### Computed volume per atom and formation energy of selected crystals of space group P2_1/m

SIESTA calculations at the PBEsol level gave the volume per atom and formation energy of 13 crystals of space group P2_1/m shown in the table.

```
crystal     volume per atom (Å³)  formation energy (eV/atom)
TiTaSi2                     14.8                       -0.70
KIO3                        18.9                       -0.86
CuAg                        14.2                        0.10
NiPdSi2                     13.3                       -0.56
HfSn2N4                     16.2                       -0.55
PbSO3                       14.5                       -1.32
TiNbCo2Si2                  12.9                       -0.85
Ni2SiGe                     12.6                       -0.45
MnMoS3                      16.4                       -0.89
HfSnO4                      11.5                       -2.72
TiTaCo2Si2                  12.8                       -0.85
Ba2GeSe2S2                  28.5                       -1.52
LuScO3                      11.9                       -3.66
```

Comparing the formation energy with the volume per atom for these crystals gives no clear relation. Of the crystals in the table, 3 contain sulfur. Their mean volume per atom is 19.8 Å³, while that of the others is 13.9 Å³. With 28.5 Å³, Ba2GeSe2S2 has the largest volume per atom in the table, while HfSnO4 has the smallest, 11.5 Å³.

The calculations say nothing about whether all of these crystals can be made, and some of them exist only on paper.